Here you find calculated electron mean free path at 300 K, density of states near the Fermi level, phonon-limited resistivity at 300 K and volume per atom for 13 crystals that contain ruthenium. The method is PBEsol, and the program is the unnamed code.

```
crystal       structure  electron mean free path at 300 K (nm)  DOS within 0.2 eV of the Fermi level (states/eV per atom)  resistivity from phonons at 300 K (μΩ cm)  volume per atom (Å³)
Nb2RuMo          P4/mmm                                     15                                                      0.464                                         13                15.881
CaRu2P2          I4/mmm                                     12                                                      0.287                                         15                15.648
V3Ru               Cmcm                                     11                                                      0.552                                         10                12.910
RuMoGe            P-6m2                                     11                                                      0.368                                         14                14.286
IrRu3          P6_3/mmc                                      8                                                      0.850                                          7                13.489
Sc3Al3Ga2Ru       P-62m                                      7                                                      0.538                                         27                17.279
IrRu              P-3m1                                      7                                                      0.846                                          8                13.699
IrRu             P4/mmm                                      7                                                      0.880                                          6                13.677
Pt3Ru3W2          P-6m2                                      7                                                      0.647                                         22                14.371
RhRu2         CdI2 type                                      6                                                      1.018                                          8                13.417
TaRu3        Cu3Au type                                      5                                                      1.094                                         12                14.317
Nb2Ru            I4/mmm                                      3                                                      0.927                                         36                16.183
TaRuWMo           F-43m                                      3                                                      0.759                                         41                15.425
```

The density of states near the Fermi level is highest for TaRu3 (1.094 states/eV per atom) and lowest for CaRu2P2 (0.287 states/eV per atom). Compare the density of states near the Fermi level and electron mean free path at 300 K columns. Mostly, where the density of states near the Fermi level is higher, the electron mean free path at 300 K is shorter. Take IrRu (P4/mmm) and TaRuWMo. The density of states near the Fermi level of IrRu (P4/mmm) is higher (0.880 states/eV per atom vs. 0.759 states/eV per atom), but its electron mean free path at 300 K is longer (7 nm vs. 3 nm). This goes against the trend. The mean density of states near the Fermi level is 0.530 states/eV per atom for the 3 crystals that contain molybdenum. It is 0.764 states/eV per atom for the remaining crystals.